## Maximum atomic spin moment and gap between filled and empty levels of point defects in crystals that contain oxygen from calculation

Here you find 16 point defects in crystals that contain oxygen with their maximum atomic spin moment and gap between filled and empty levels, each calculated with PBEsol in CP2K. All calculations use geometries relaxed beforehand with r2SCAN.

```
crystal     crystal structure                                       defect  max. spin moment of an atom (μB)  gap between filled and empty levels (eV)
Sr2MnO4                I4/mmm                   Fe-doped, cell of 28 atoms                              3.18                                     0.000
MgCr2O4                spinel                                       25% Mn                              3.89                                     0.000
TiO2                   rutile                                       25% La                              0.78                                     0.385
ZrTiO4                   P2/c                    Y-doped, cell of 24 atoms                              0.11                                     0.000
MnWO4                    P2/c                  W vacancy, cell of 23 atoms                              3.89                                     0.111
ZnMoO4                      –            Li-doped, sheet, cell of 36 atoms                              0.08                                     0.000
Rb3NbO8                 I-42m  Rb vacancy (12-fold site), cell of 23 atoms                              0.13                                     0.000
Ba2SrTi3O9               Amm2                   Fe-doped, cell of 30 atoms                              3.20                                     0.423
YAsO4                  I4_1/a                   Hf-doped, cell of 24 atoms                              0.50                                     0.516
Ta2O5                    C2/c                 Ta vacancy, cell of 27 atoms                              0.41                                     1.066
LuScTa2O8                  P2                   Zr-doped, cell of 24 atoms                              0.14                                     0.000
GeO2                   rutile                   Co-doped, cell of 24 atoms                              0.72                                     0.000
LaAlO3                   R-3c                   Ni-doped, cell of 70 atoms                              0.76                                     0.000
LiTaO3                    R3c                                      8.33% N                              0.82                                     0.262
Mg2SiO4                spinel                   Sb-doped, cell of 56 atoms                              0.77                                     0.537
InBiO3                    R3c                   Ge-doped, cell of 40 atoms                              0.60                                     0.760
```

Ni-doped LaAlO3 and Sb-doped Mg2SiO4 have nearly the same maximum atomic spin moment (0.76 μB and 0.77 μB) but clearly different gaps between filled and empty levels: 0.000 eV and 0.537 eV. The gap between filled and empty levels goes up and down with no clear dependence on the maximum atomic spin moment.